The table below lists the maximum shift of a host atom and outward shift of the neighbours of 16 point defects in crystals that contain cobalt, all calculated with SevenNet-l3i5 in SevenNet 0.13.0.

```
crystal,crystal structure,defect,max. shift of a host atom (Å),mean outward shift of neighbours (Å)
Co2NiRuSi8,I4/mmm,"Co-on-Si antisite, cell of 24 atoms",0.51,-0.055
CoPt3Si2Ge2,Pm,"Co-on-Si antisite (6-fold site), cell of 32 atoms",0.24,0.104
CoAs2,P2_1/c,"Co vacancy, cell of 35 atoms",0.24,-0.072
TaNbCo4,F-43m,"Nb vacancy, cell of 23 atoms",0.17,-0.041
FeCo,CsCl type,"Fe vacancy, cell of 31 atoms",0.16,-0.158
TiNbCo4,F-43m,"Ti vacancy, cell of 23 atoms",0.15,-0.020
Co3NiSi8,Cmmm,"Ni-on-Si antisite (next to 2 Co and 2 Ni), cell of 24 atoms",0.12,0.090
TiCoSb,R3m,"Co-on-Sb antisite, −2% biaxial strain in the (111) plane, cell of 24 atoms",0.11,-0.074
Fe3Co2,I4/mmm,"Co-on-Fe antisite (next to 8 Co), cell of 25 atoms",0.11,0.049
CoNiSi4,R-3m,"Si vacancy (4-fold site), cell of 23 atoms",0.10,0.012
Cr2CoO4,spinel,"Co vacancy, cell of 27 atoms",0.09,0.048
CoS2,Pa-3,"Co vacancy, cell of 23 atoms",0.08,0.074
Fe7Co,Im-3m,"Fe vacancy (next to 8 Fe), cell of 31 atoms",0.07,-0.048
CoSi2,fluorite,"Si vacancy, cell of 23 atoms",0.05,-0.039
HfCo2,cubic Laves,"Co vacancy, cell of 23 atoms",0.05,-0.047
CoAgO2,R-3m,"Ag vacancy, cell of 27 atoms",0.05,0.001
```

Knowing the outward shift of the neighbours of a crystal here tells you little about its maximum shift of a host atom. Grouping the rows helps here: the crystals that contain nickel, 3 in all, have a mean maximum shift of a host atom of 0.24 Å, and the others have a mean of 0.12 Å.